Here we compare 8 lanthanum vacancies. For each one the table gives the outward shift of the neighbours, defect formation energy and maximum gap near the Fermi level. The values come from r2SCAN calculations in the unnamed code.

| crystal | crystal structure | defect | mean outward shift of neighbours (Å) | defect formation energy (eV) | max. gap near the Fermi level (eV) |
|---|---|---|---|---|---|
| La2O3 | Ia-3 | La vacancy (site 2 of 2), cell of 39 atoms | 0.49 | 14.0 | 4.0 |
| NaLaZr2O6 | Imm2 | La vacancy, cell of 39 atoms | 0.45 | 12.8 | 4.1 |
| La5YO9 | Cm | La vacancy (site 1 of 5), cell of 44 atoms | 0.28 | 13.4 | 4.0 |
| LaOF | R-3m | La vacancy, cell of 23 atoms | 0.15 | 14.7 | 4.2 |
| LaCl3 | P6_3/m | La vacancy, cell of 23 atoms | 0.08 | 14.2 | 3.9 |
| LaGaO3 | Imma | La vacancy, cell of 29 atoms | 0.06 | 13.7 | 3.7 |
| Ba2LaNbO6 | C2/m | La vacancy, cell of 39 atoms | -0.03 | 12.4 | 2.5 |
| LaTaSi2O8 | I-4m2 | La vacancy, cell of 47 atoms | -0.03 | 15.3 | 3.5 |

The La vacancy in Ba2LaNbO6 shows the smallest maximum gap near the Fermi level, 2.5 eV. The La vacancy in LaOF shows the largest, 4.2 eV. As a rule, a larger maximum gap near the Fermi level comes with a larger outward shift of the neighbours. The rule is a tendency, not a law. An exception is the La vacancy in LaOF against the La vacancy in La2O3. Its maximum gap near the Fermi level is larger (4.2 eV against 4.0 eV), yet its outward shift of the neighbours is smaller (0.15 Å against 0.49 Å). The defects have no charge, and their energies assume exchange of atoms with the pure elements.